# Crystals of two elements compared by minimum direct gap and effective hole mass

Below are minimum direct gap and effective hole mass of 17 crystals of two elements. None of the values is measured. They were computed in VASP with HSE06+D3.

| crystal | structure | minimum direct gap (eV) | hole mass (mₑ) |
|---|---|---|---|
| InS | R-3m | 1.726 | 0.42 |
| HfS3 | P2_1/m | 1.984 | 0.76 |
| HgSe | Pnma | 2.330 | 0.65 |
| WS2 | R3m | 2.423 | 0.65 |
| ZrS2 | CdI2 type | 2.573 | 0.82 |
| HgS | P3_221 | 2.614 | 1.20 |
| SnS2 | CdI2 type | 2.831 | 0.55 |
| GeI3 | R-3 | 3.006 | 1.44 |
| HgO | Pnma | 3.028 | 1.24 |
| SnS2 | P2_1/c | 3.054 | 0.80 |
| HgS | Pnma | 3.160 | 0.78 |
| H3C5 | P2_1/c | 3.331 | 1.46 |
| HgF | I4/mmm | 3.671 | 2.73 |
| CS14 | R-3m | 3.776 | 2.89 |
| HgCl | I4/mmm | 4.132 | 1.32 |
| SO2 | Aea2 | 5.178 | 2.06 |
| CO2 | Pbcn | 8.344 | 3.47 |

The minimum direct gap and the effective hole mass tend to rise together. Crystals with a larger minimum direct gap mostly have a larger effective hole mass. SnS2 (CdI2 type) goes against this trend. Its minimum direct gap is larger than that of HfS3, 2.831 eV against 1.984 eV. Yet its effective hole mass is smaller, 0.55 mₑ against 0.76 mₑ.